**Formation energies for a set of crystals that contain molybdenum**

Listed are 13 crystals that contain molybdenum together with their formation energies. The values were calculated in Quantum ESPRESSO with rev-vdW-DF2. The mean atomic mass is included for reference. It is derived from the composition, not calculated.

| crystal | structure | mean atomic mass (u) | formation energy (eV/atom) |
|---|---|---|---|
| Pt2MoTe3Se3 | P3m1 | 122.87 | -0.2323 |
| TiTaMo2Te8 | Pmm2 | 120.13 | -0.3207 |
| HfMoTe2Se2 | P2/m | 114.60 | -0.5858 |
| VMoTe4 | Pmma | 109.55 | -0.2308 |
| WMo3Te6S2 | Pm | 108.45 | -0.3542 |
| WMo3Te6S2 | P-6m2 | 108.45 | -0.3195 |
| ZrMoTe3Se | Pm | 108.16 | -0.5570 |
| Mo4Te6SeS | Pm | 105.04 | -0.3595 |
| TaMoTe2S2 | P-6m2 | 99.37 | -0.5418 |
| TaMoSnSe6 | P3m1 | 96.60 | -0.4461 |
| MoSnS4 | Pmma | 57.15 | -0.4711 |
| ZrMoCl4 | P2/m | 54.83 | -1.2892 |
| MoPF | P-6m2 | 48.64 | -0.6396 |

At the upper end of the formation energy values stands VMoTe4, with -0.2308 eV/atom. At the lower end stands ZrMoCl4, with -1.2892 eV/atom. In general, a higher mean atomic mass goes together with a higher formation energy in this set, although the relation is not strict.

HfMoTe2Se2 and Mo4Te6SeS illustrate that the relation is not strict: HfMoTe2Se2 has the higher mean atomic mass of the two (114.60 u against 105.04 u), yet the lower formation energy (-0.5858 eV/atom against -0.3595 eV/atom). Another case of this kind concerns ZrMoTe3Se and TaMoSnSe6. The mean atomic mass of ZrMoTe3Se is higher, at 108.16 u as opposed to 96.60 u, while its formation energy is lower, with -0.5570 eV/atom for ZrMoTe3Se and -0.4461 eV/atom for TaMoSnSe6. A mean formation energy of -0.3891 eV/atom is found for the 9 entries that contain tellurium, compared with -0.7115 eV/atom for the rest of the table.